**Computed mean nearest-neighbour distance and band gap of films with (100) faces that contain tellurium**

The following mean nearest-neighbour distance and band gap of 11 films with (100) faces that contain tellurium were calculated with VASP at the PBEsol level.

| crystal | crystal structure | film | mean nearest-neighbour distance (Å) | band gap (eV) |
|---|---|---|---|---|
| ZnNiAs2Te2(100) | Pmn2_1 | 8.7 Å | 2.431 | 0.0 |
| AgBiTeO(100) | P4/nmm | 6.1 Å | 2.480 | 0.0 |
| Rh3Te2(100) | Cmcm | 7.4 Å | 2.550 | 0.0 |
| IrSbTe(100) | Pca2_1 | 12.8 Å | 2.591 | 0.2 |
| Sc2TeSe2(100) | I-4m2 | 4.1 Å | 2.593 | 1.3 |
| TiAsTe(100) | Immm | 7.1 Å | 2.611 | 0.0 |
| TeSe(100) | C2 | 11.1 Å | 2.701 | 0.0 |
| ZrSiTe(100) | P4/nmm | 9.2 Å | 2.719 | 0.0 |
| LaAlTe3(100) | I-4m2 | 4.4 Å | 2.776 | 0.5 |
| LiSbTe2(100) | P-42_1m | 3.7 Å | 2.781 | 0.0 |
| Te(100) | – | 11 Å, Te at the surface | 3.060 | 0.0 |

In this set, mean nearest-neighbour distances and band gaps vary without any clear connection.